Point defects in crystals that contain lead and their calculated gap between filled and empty levels, distance to the site's neighbours, maximum atomic spin moment and change in volume per atom

The gap between filled and empty levels, distance to the site's neighbours, maximum atomic spin moment and change in volume per atom given here for 7 point defects in crystals that contain lead were obtained by calculation, with rev-vdW-DF2 as the method and VASP 6.6.1 as the code.

```
crystal	crystal structure	defect	gap between filled and empty levels (eV)	mean distance to neighbours (Å)	max. spin moment of an atom (μB)	change in volume (%)
ZnPb2O3	P4mm	12.5% In	0.000	2.230	0.236	-0.6
CdPb2I6	P3m1	Ag-doped, cell of 36 atoms	0.000	3.014	0.157	-1.8
HgPbS2	R3m	Cu-doped, cell of 28 atoms	0.000	2.316	0.230	-2.0
PbO	P4/nmm	6.25% Ag	0.225	2.136	0.364	-0.2
SnPb3O4	P4mm	Cu-doped, cell of 32 atoms	0.401	1.983	0.514	-0.8
PbHClO	Pnma	Sb-doped, cell of 32 atoms	0.523	2.215	0.325	0.4
PbC2O4	P-1	N-doped, cell of 28 atoms	0.573	1.308	0.263	0.0
```

Looking at the maximum atomic spin moment column, Cu-doped SnPb3O4 stands at the top with 0.514 μB, whereas Ag-doped CdPb2I6, at 0.157 μB, has the smallest maximum atomic spin moment of the table. For most pairs of crystals in the table, the one whose maximum atomic spin moment is larger has the smaller distance to the site's neighbours. The comparison between PbO with 6.25% Ag and N-doped PbC2O4 departs from this pattern, since PbO with 6.25% Ag has the larger maximum atomic spin moment, 0.364 μB against 0.263 μB, while its distance to the site's neighbours is larger, 2.136 Å against 1.308 Å.